The following maximum lasting d-shell moment and maximum instantaneous d-shell moment of 9 crystals that contain platinum were calculated with w2dynamics at the PBEsol+DMFT level. The crystal structures were relaxed beforehand with r2SCAN. The calculations assume a paramagnet at 600 K. Unlike the other columns, the mean atomic mass follows directly from the formula.

| crystal | structure | mean atomic mass (u) | max. lasting moment of a d shell (μB) | max. instantaneous moment of a d shell (μB) |
|---|---|---|---|---|
| Ta4NiPt | I422 | 162.9 | 0.0 | 1.1 |
| PdPt2 | I4/mmm | 165.5 | 0.1 | 0.8 |
| PtRu3 | Cu3Au type | 124.6 | 0.1 | 1.6 |
| PtRu | P4/mmm | 148.1 | 0.3 | 1.6 |
| CoPtH6 | R-3 | 32.5 | 0.5 | 1.4 |
| CoPt7 | Fm-3m | 178.1 | 1.9 | 2.0 |
| Fe3Pt | Cu3Au type | 90.7 | 2.3 | 2.6 |
| FePt3 | Cu3Au type | 160.3 | 2.9 | 3.1 |
| MnPt3 | Cu3Au type | 160.0 | 4.0 | 4.1 |

The maximum instantaneous d-shell moment of MnPt3, 4.1 μB, is the largest maximum instantaneous d-shell moment listed, while that of PdPt2, 0.8 μB, is the smallest maximum instantaneous d-shell moment. In general, the maximum instantaneous d-shell moment is larger where the maximum lasting d-shell moment is larger. CoPtH6 and PtRu3 go against this tendency: CoPtH6 has the larger maximum lasting d-shell moment (0.5 μB against 0.1 μB), yet its maximum instantaneous d-shell moment is smaller (1.4 μB against 1.6 μB).